Crystals of three elements: mean nearest-neighbour distance and formation energy

For 12 crystals of three elements, mean nearest-neighbour distance and formation energy were computed at the PBEsol level with SIESTA 5.4.2, as listed below. Mean atomic mass comes from the formula, not from the calculations.

| crystal | mean atomic mass (u) | mean nearest-neighbour distance (Å) | formation energy (eV/atom) |
|---|---|---|---|
| ReSeO6 (P6/mmm) | 45.1 | 1.8717 | -0.9214 |
| WSiC2 (Pmc2_1) | 59.0 | 1.9183 | 0.3137 |
| MgCo2O3 (Imm2) | 31.7 | 1.9314 | -1.3057 |
| CaTiO3 (I4/mcm) | 27.2 | 2.0364 | -3.3879 |
| Y2AuO4 (I4/mmm) | 62.7 | 2.1747 | -2.5459 |
| SiGe3Pb2 (P3m1) | 110.1 | 2.5946 | 0.3136 |
| ScAgSe2 (P2_12_12_1) | 77.7 | 2.6594 | -1.1105 |
| AuPtSn2 (P-3m1) | 157.4 | 2.7545 | -0.3090 |
| Nb6PdPt (P4/mmm) | 107.4 | 2.7967 | -0.2217 |
| MgPb2S3 (P-3m1) | 89.1 | 2.8129 | -0.8874 |
| Ag3Pd3Sn2 (Pmm2) | 110.0 | 2.8425 | -0.2717 |
| In2Au2Sn (P-3m1) | 148.5 | 2.8515 | -0.1055 |

The mean nearest-neighbour distance and the mean atomic mass tend to increase together across the table. Counterexample: MgPb2S3, mean nearest-neighbour distance 2.8129 Å, mean atomic mass 89.1 u, against SiGe3Pb2, mean nearest-neighbour distance 2.5946 Å, mean atomic mass 110.1 u. The mean nearest-neighbour distance is larger for MgPb2S3, the mean atomic mass lower.

In2Au2Sn has the largest mean nearest-neighbour distance in the table, 2.8515 Å, and ReSeO6 the smallest, 1.8717 Å. MgPb2S3: mean nearest-neighbour distance 2.8129 Å, mean atomic mass 89.1 u. In2Au2Sn: mean nearest-neighbour distance 2.8515 Å, mean atomic mass 148.5 u. Close in mean nearest-neighbour distance, far apart in mean atomic mass.